Computed density and volume per atom for crystals that contain selenium

Using PET-MAD-S 1.6+D3(BJ) as implemented in UPET 0.3.1, we obtain the density and volume per atom of 14 crystals that contain selenium, shown in the table. We take the mean atomic mass from the formula, so it does not depend on the calculations.

| crystal | structure | density (g/cm³) | mean atomic mass (u) | volume per atom (Å³) |
|---|---|---|---|---|
| Al2SeS | P-3m1 | 2.946 | 41.2 | 23.25 |
| Mg3TeSeS | P3m1 | 3.215 | 51.9 | 26.82 |
| AlGaIn2Se3S | P3m1 | 4.738 | 74.4 | 26.08 |
| Zr3HfSe6S2 | Pm | 5.532 | 82.5 | 24.77 |
| WMoSe2S2 | P3m1 | 7.236 | 83.6 | 19.19 |
| WMoSe3S | P2_1/m | 7.557 | 91.5 | 20.10 |
| Bi2Sb2Se3S3 | R3m | 6.242 | 99.5 | 26.46 |
| GaIn3Te2Se2 | Cm | 5.440 | 103.4 | 31.57 |
| BaSe | rock salt | 4.994 | 108.2 | 35.96 |
| Zn2Hg2TeSe3 | Pm | 6.906 | 112.1 | 26.94 |
| Sb4Te5Se | Cm | 6.079 | 120.4 | 32.89 |
| BiSb3Te4Se2 | R3m | 6.593 | 124.3 | 31.30 |
| Bi4TeSe5 | R3m | 7.586 | 135.8 | 29.73 |
| Bi4Te5Se | R3m | 7.614 | 155.3 | 33.87 |

- The mean atomic mass and the volume per atom follow a common tendency, with a higher mean atomic mass generally going with a larger volume per atom.
- WMoSe3S departs from this trend: its mean atomic mass is higher than that of Mg3TeSeS (91.5 u against 51.9 u), yet its volume per atom is smaller (20.10 Å³ against 26.82 Å³).
- Separating the 7 crystals that contain sulfur from the rest gives mean values of volume per atom of 23.81 Å³ and 31.75 Å³, respectively.